# Results for molybdenum-doped crystals: distance to the site's neighbours, change in volume per atom and maximum atomic spin moment

Below are the distance to the site's neighbours, change in volume per atom and maximum atomic spin moment of 9 molybdenum-doped crystals, all calculated with r2SCAN in VASP.

| crystal | crystal structure | defect | mean distance to neighbours (Å) | change in volume (%) | max. spin moment of an atom (μB) |
|---|---|---|---|---|---|
| VCu3S4 | I-42m | Mo-doped, cell of 32 atoms | 2.2504 | 0.743 | 0.61 |
| GaCuSe2 | I-42d | Mo-doped, cell of 32 atoms | 2.4473 | 0.409 | 0.83 |
| WSi2 | I4/mmm | Mo-doped, cell of 27 atoms | 2.6582 | 2.073 | 1.06 |
| LiV2O5 | Pnma | Mo-doped, cell of 32 atoms | 1.7897 | 0.652 | 1.41 |
| Si | Cmcm | Mo-doped, cell of 36 atoms | 2.4500 | 1.157 | 1.61 |
| SnO2 | P4_2/mnm | Mo-doped, cell of 24 atoms | 2.0374 | -0.473 | 1.65 |
| ZrO2 | P4_2/nmc | Mo-doped, cell of 24 atoms | 1.9814 | -2.011 | 1.67 |
| KVH3 | cubic perovskite | Mo-doped, cell of 40 atoms | 1.9272 | 0.184 | 2.65 |
| Mn3WO6 | R-3 | Mo-doped, cell of 40 atoms | 1.9394 | -0.539 | 4.48 |

Broadly speaking, a crystal with a larger maximum atomic spin moment has a smaller change in volume per atom, but the pattern is not strict. Mo-doped Si doesn't follow this. Its maximum atomic spin moment is larger than that of Mo-doped GaCuSe2 (1.61 μB against 0.83 μB), yet its change in volume per atom, 1.157 %, is larger than the 0.409 % of Mo-doped GaCuSe2. In terms of maximum atomic spin moment, the range runs from 0.61 μB for Mo-doped VCu3S4 up to 4.48 μB for Mo-doped Mn3WO6.